Set out below are the density, shear modulus and longitudinal speed of sound of 12 crystals that contain sulfur. Every value was calculated with SevenNet 0.13.0, using SevenNet-l3i5.

| crystal | structure | density (g/cm³) | shear modulus (GPa) | longitudinal speed of sound (km/s) |
|---|---|---|---|---|
| Zr2SO3 | Pmn2_1 | 5.888 | 49.39 | 6.2 |
| Ta3S4 | P6_3/m | 8.284 | 49.08 | 4.4 |
| Ge2SeS | R-3m | 4.931 | 31.63 | 4.4 |
| Pb4SeS3 | C2/m | 7.487 | 23.79 | 3.3 |
| Zn2GaAgS4 | Pmn2_1 | 4.277 | 22.90 | 4.7 |
| TaPb2AsS6 | C2/m | 6.092 | 15.93 | 3.7 |
| Sn2Se3S | R-3m | 5.089 | 14.30 | 3.1 |
| Cd4TeSeS2 | P3m1 | 5.069 | 13.41 | 3.5 |
| Al3Ga5Te2Se2S4 | P1 | 3.722 | 12.32 | 3.4 |
| AlGa3TeSeS2 | P1 | 3.908 | 12.15 | 3.4 |
| Ba2SO5 | C2/m | 4.333 | 11.10 | 3.3 |
| MgS2 | R-3m | 2.333 | 10.98 | 5.4 |

The shear modulus and the density broadly rise together: where the one is higher, the other is usually higher as well. The tendency does not hold for Ge2SeS and TaPb2AsS6. Although the shear modulus of Ge2SeS is higher (31.63 GPa as against 15.93 GPa), its density of 4.931 g/cm³ is lower than the 6.092 g/cm³ of TaPb2AsS6. Averaged over the 3 crystals that contain tellurium, the shear modulus is 12.63 GPa, compared with 25.46 GPa for the others.